## Point defects in crystals that contain oxygen and their gap between filled and empty levels, distance to the site's neighbours and substitution energy

Below are 11 point defects in crystals that contain oxygen. The columns give their gap between filled and empty levels, distance to the site's neighbours and substitution energy. These values come from PBEsol calculations in VASP.

| crystal | crystal structure | defect | gap between filled and empty levels (eV) | mean distance to neighbours (Å) | substitution energy (eV) |
|---|---|---|---|---|---|
| ZnCdO2 | P-4m2 | Mg-doped, cell of 32 atoms | 0.098 | 1.98 | -3.37 |
| ScGa2InO6 | P-3m1 | Al-doped, cell of 30 atoms | 2.218 | 1.87 | -2.82 |
| CdGeO3 | R-3c | Si-doped, cell of 40 atoms | 1.214 | 1.84 | -2.59 |
| GeC3O8 | C2 | Ga-doped, cell of 24 atoms | 0.000 | 1.82 | -1.51 |
| Sr2NiWO6 | I4/m | Zn-doped, cell of 40 atoms | 0.780 | 2.06 | -1.45 |
| SiCO4 | C222_1 | Ga-doped, cell of 24 atoms | 0.000 | 1.81 | 0.24 |
| MgZnO2 | C2 | In-doped, cell of 36 atoms | 0.000 | 2.10 | 1.05 |
| TiGeO4 | Cmmm | Pd-doped, cell of 24 atoms | 0.857 | 1.97 | 3.92 |
| LiBO2 | P2_1/c | Cl-doped, cell of 32 atoms | 1.050 | 1.90 | 4.80 |
| Zr3SiO8 | Cmmm | Bi-doped, cell of 24 atoms | 0.000 | 2.23 | 7.48 |
| ZrO2 | P2_1/c | Ni-doped, cell of 24 atoms | 0.940 | 2.08 | 10.18 |

There is no clear trend of the gap between filled and empty levels with the distance to the site's neighbours in this table.

The defects are neutral. Their energies are for atoms exchanged with the pure elements.